## Gallium-doped crystals compared by substitution energy, distance to the site's neighbours and change in volume per atom

We report substitution energy, distance to the site's neighbours and change in volume per atom of 6 gallium-doped crystals, all computed with MACE-MPA-0 using MACE.

| crystal | crystal structure | defect | substitution energy (eV) | mean distance to neighbours (Å) | change in volume (%) |
|---|---|---|---|---|---|
| In2Ni3S2 | R-3m | Ga-doped, cell of 28 atoms | 0.1 | 2.641 | -1.1 |
| ZnCd3Se2S2 | Pm | Ga-doped, cell of 32 atoms | 0.5 | 2.419 | -1.3 |
| Si3SnO8 | Immm | Ga-doped, cell of 48 atoms | 2.5 | 1.976 | 1.2 |
| Nb2AlC | P6_3/mmc | Ga-doped, cell of 32 atoms | 0.1 | 3.001 | -0.1 |
| HfSn3O8 | P2/m | Ga-doped, cell of 24 atoms | 1.1 | 2.018 | -1.8 |
| Al3CoCuIr | P4mm | Ga-doped, cell of 24 atoms | 0.8 | 2.585 | 0.3 |

Crystals with a higher substitution energy mostly have a smaller distance to the site's neighbours. Ga-doped Al3CoCuIr and Ga-doped ZnCd3Se2S2 run against this trend. The substitution energy of Ga-doped Al3CoCuIr is higher (0.8 eV against 0.5 eV), but its distance to the site's neighbours is larger (2.585 Å against 2.419 Å). Defect energies are for neutral defects, with atoms exchanged with the pure elements.